### Calculated minimum direct gap, effective hole mass and formation energy of crystals that contain hydrogen

We calculate the minimum direct gap, effective hole mass and formation energy of 8 crystals that contain hydrogen. We use PBEsol and run the calculations in VASP. The table below shows the results.

| crystal | minimum direct gap (eV) | hole mass (mₑ) | formation energy (eV/atom) |
|---|---|---|---|
| NaLiB2H8 (Amm2) | 6.5 | 1.30 | -0.300 |
| CaLiSiHO4 (P2_1) | 5.2 | 1.57 | -2.576 |
| Mg3H3N (Pm-3m) | 3.5 | 1.32 | -0.497 |
| K6ZnCdH10 (I-42m) | 3.5 | 1.82 | -0.222 |
| TaNbH2O6 (R-3) | 2.6 | 0.74 | -2.071 |
| Ba2ZnH6 (I4/mmm) | 2.3 | 0.27 | -0.408 |
| MgAgHBr2 (Pmmm) | 2.2 | 0.89 | -0.569 |
| KMgScH6 (P-6m2) | 1.1 | 0.50 | -0.195 |

K6ZnCdH10 has the largest effective hole mass in the table, at 1.82 mₑ. Ba2ZnH6 has the smallest, at 0.27 mₑ. As a rule, a larger minimum direct gap comes with a larger effective hole mass. The rule is a tendency, not a law. K6ZnCdH10 has a minimum direct gap of 3.5 eV and an effective hole mass of 1.82 mₑ. NaLiB2H8 has a larger minimum direct gap, 6.5 eV. Its effective hole mass, 1.30 mₑ, is nonetheless smaller. This pair goes against the trend.